### Table of formation energy, density of states near the Fermi level and volume per atom for crystals of space group P3m1

Each of the 16 crystals of space group P3m1 in the table has its formation energy, density of states near the Fermi level and volume per atom listed, as calculated with r2SCAN in VASP.

| crystal | formation energy (eV/atom) | DOS within 0.2 eV of the Fermi level (states/eV per atom) | volume per atom (Å³) |
|---|---|---|---|
| NbMoN2 | -0.8973 | 0.3 | 10.424 |
| HfVWC3 | -0.5007 | 0.4 | 10.538 |
| ZrNb2MoN4 | -1.0757 | 0.3 | 10.980 |
| MoSi2C3 | 0.0341 | 0.2 | 11.191 |
| TiMoSiC3 | 0.0213 | 0.4 | 12.106 |
| CoNi2Ir3Si3 | -0.2286 | 0.5 | 13.672 |
| Nb2CN | -0.4223 | 0.7 | 13.876 |
| Zr2NbSiC4 | -0.1777 | 0.4 | 14.337 |
| Al3NiPt | -0.8622 | 0.2 | 14.771 |
| Ge5C3 | 1.1031 | 0.3 | 15.622 |
| CaGeCO | -0.0165 | 0.9 | 17.164 |
| TaW | 0.3455 | 0.8 | 17.452 |
| PdPtAsI | -0.1145 | 0.6 | 21.300 |
| Al5GeSn2 | 0.2063 | 0.4 | 22.564 |
| OsPbAsP | 0.1605 | 0.6 | 24.830 |
| SiGeSn2 | 0.2103 | 0.2 | 27.968 |

For the volume per atom, the two ends of the table are NbMoN2 at 10.424 Å³ and SiGeSn2 at 27.968 Å³. In most pairs, the crystal with the higher formation energy also has the larger volume per atom. Compare MoSi2C3 with Al3NiPt. With 0.0341 eV/atom, MoSi2C3 has a higher formation energy than Al3NiPt (-0.8622 eV/atom), and still its volume per atom of 11.191 Å³ is smaller than that of Al3NiPt, which is 14.771 Å³.